### A worked example: volume per atom and density in crystals that contain hafnium

Here we look at 16 crystals that contain hafnium. For each one, the volume per atom and density were computed with r2SCAN, using the unnamed plane-wave code, and the results are collected in the table.

| crystal | volume per atom (Å³) | density (g/cm³) |
|---|---|---|
| CaHfF6 (Fm-3m) | 19.2 | 3.6 |
| HfSiGe4Sn2O16 (P1) | 16.2 | 4.2 |
| ZrHfTi2O8 (Cmm2) | 11.5 | 5.9 |
| HfSi2 (fluorite) | 20.2 | 6.4 |
| HfTiO4 (P-42_1m) | 11.5 | 7.0 |
| CsLaZrHfO6 (Amm2) | 14.5 | 7.3 |
| BaCaHf2O6 (I4mm) | 14.3 | 7.3 |
| Ba2SrHf3O9 (P4/mmm) | 14.4 | 8.0 |
| Ba3HfPb2O9 (P4/mmm) | 15.3 | 8.3 |
| Hf3GeO8 (C2/m) | 11.7 | 8.7 |
| HfNb3CN3 (Amm2) | 11.2 | 9.5 |
| Hf2TiNbC4 (C2/m) | 11.6 | 9.8 |
| HfS (WC type) | 17.1 | 10.2 |
| ZrHfN2 (P6_3/mmc) | 11.9 | 10.4 |
| HfPtRuSi2 (I-4m2) | 15.4 | 11.5 |
| ThHf3Pd12 (P-3m1) | 16.5 | 12.9 |

Plotting volume per atom against density for these crystals would give no clear trend. Density is simply mass per volume, here the mean atomic mass divided by the volume per atom. With u and Å³ as units, multiplying by 1.6605 gives the density in g/cm³. A mean volume per atom of 11.5 Å³ for the 3 crystals that contain titanium stands against 15.2 Å³ for all the others. We cannot tell from these calculations whether all of the crystals can be made. Some of them exist only on paper.